# Calculated mean nearest-neighbour distance, band gap and effective electron mass of sheets that contain tin

For 15 sheets that contain tin, the mean nearest-neighbour distance, band gap and effective electron mass were calculated with PBE+D3(BJ) using VASP 6.6.1, and the results are given below.

```
crystal              form  mean nearest-neighbour distance (Å)  band gap (eV)  electron mass (mₑ)
ZnSn5O6      single layer                               2.1432          2.614               1.347
PtSnSe2S2        3 layers                               2.4789          0.567               0.910
ZrSn2S6      single layer                               2.5682          0.970               0.652
Hf2Sn2Se5S3      2 layers                               2.6156          0.721               0.585
PtSnSe3S     single layer                               2.5020          0.763               0.480
PtSnSeS3     single layer                               2.4452          1.210               0.476
Hf2SnS6      single layer                               2.5228          1.081               0.470
CdSnS2           2 layers                               2.5506          0.408               0.465
BaSnF4           2 layers                               2.3449          3.434               0.464
Hf2SnSe3S3       2 layers                               2.5902          0.344               0.370
Zr2HfSnS8    single layer                               2.5406          0.901               0.363
GeSn2Se4S2   single layer                               2.5821          0.382               0.337
SnSe2        single layer                               2.7281          0.759               0.330
SnIBr        single layer                               3.0696          2.250               0.295
HgSnSe2          4 layers                               2.6513          0.519               0.222
```

- In this table, the effective electron mass tends to fall as the mean nearest-neighbour distance rises.
- Compare ZrSn2S6 and BaSnF4: the mean nearest-neighbour distance is 2.5682 Å for ZrSn2S6 and 2.3449 Å for BaSnF4, yet the effective electron mass of ZrSn2S6, 0.652 mₑ, is larger than that of BaSnF4, 0.464 mₑ.
- The effective electron mass ranges from 0.222 mₑ for HgSnSe2 to 1.347 mₑ for ZnSn5O6.